Films with (001) faces: surface energy and mean nearest-neighbour distance

The surface energy and mean nearest-neighbour distance given here for 11 films with (001) faces are computed values. They come from PET-MAD-S 1.6 calculations carried out with UPET 0.3.1.

| crystal | crystal structure | film | surface energy (J/m²) | mean nearest-neighbour distance (Å) |
|---|---|---|---|---|
| TiTa2C3(001) | Immm | 14.1 Å | 3.9 | 2.162 |
| HfTa2C3(001) | Immm | 9.6 Å | 3.9 | 2.184 |
| WB(001) | Cmcm | 9.3 Å | 3.5 | 2.050 |
| TiSi(001) | Pnma | 7.5 Å | 2.6 | 2.445 |
| MgTa2O6(001) | P4_2/mnm | 18.5 Å | 2.3 | 1.936 |
| TiSi2(001) | Fddd | 12.7 Å | 1.9 | 2.500 |
| RhSi(001) | P2_1/c | 5.1 Å | 1.6 | 2.385 |
| BeAu(001) | P2_13 | 7.0 Å | 1.2 | 2.361 |
| CaBi2(001) | Cmcm | 9.0 Å | 0.5 | 3.134 |
| Pb(001) | fcc | 7.4 Å | 0.5 | 3.495 |
| PbS(001) | rock salt | 14.9 Å | 0.3 | 2.841 |

The mean nearest-neighbour distance of Pb(001) is the largest in this set, at 3.495 Å. At the other end, MgTa2O6(001) has a mean nearest-neighbour distance of 1.936 Å. The surface energy generally decreases with increasing mean nearest-neighbour distance. This holds for most, though not necessarily all, of the crystals. An example against the trend is HfTa2C3(001). Its mean nearest-neighbour distance of 2.184 Å exceeds the 1.936 Å of MgTa2O6(001). Its surface energy of 3.9 J/m² is nonetheless higher than that of MgTa2O6(001), which is 2.3 J/m².